Here are 9 titanium-doped crystals that contain oxygen with their maximum atomic spin moment and gap between filled and empty levels. The values come from HSE06 calculations run in VASP. All structures come from an earlier relaxation with r2SCAN.

| crystal | crystal structure | defect | max. spin moment of an atom (μB) | gap between filled and empty levels (eV) |
|---|---|---|---|---|
| TaVO5 | Pnma | Ti-doped, cell of 28 atoms | 0.189 | 0.000 |
| SrBi2O6 | P-31m | Ti-doped, cell of 27 atoms | 0.160 | 0.000 |
| Ba2LaTaO6 | R-3 | Ti-doped, cell of 40 atoms | 0.152 | 0.000 |
| Nb2Cu3O8 | P-1 | Ti-doped, cell of 26 atoms | 0.745 | 1.516 |
| MgO | rock salt | Ti-doped, cell of 54 atoms | 1.614 | 1.727 |
| SrMoO4 | I4_1/a | Ti-doped, cell of 24 atoms | 0.686 | 1.888 |
| YCuO2 | R-3m | Ti-doped, cell of 28 atoms | 0.880 | 2.376 |
| Sc2O3 | C2/m | Ti-doped, cell of 45 atoms | 0.840 | 2.419 |
| AlBiO3 | R3c | Ti-doped, cell of 40 atoms | 0.889 | 2.877 |

As a rule, though with exceptions, the gap between filled and empty levels is larger where the maximum atomic spin moment is larger. Ti-doped MgO and Ti-doped Sc2O3 go against this. Ti-doped MgO has the larger maximum atomic spin moment of the two (1.614 μB against 0.840 μB), yet its gap between filled and empty levels is smaller: 1.727 eV against 2.419 eV.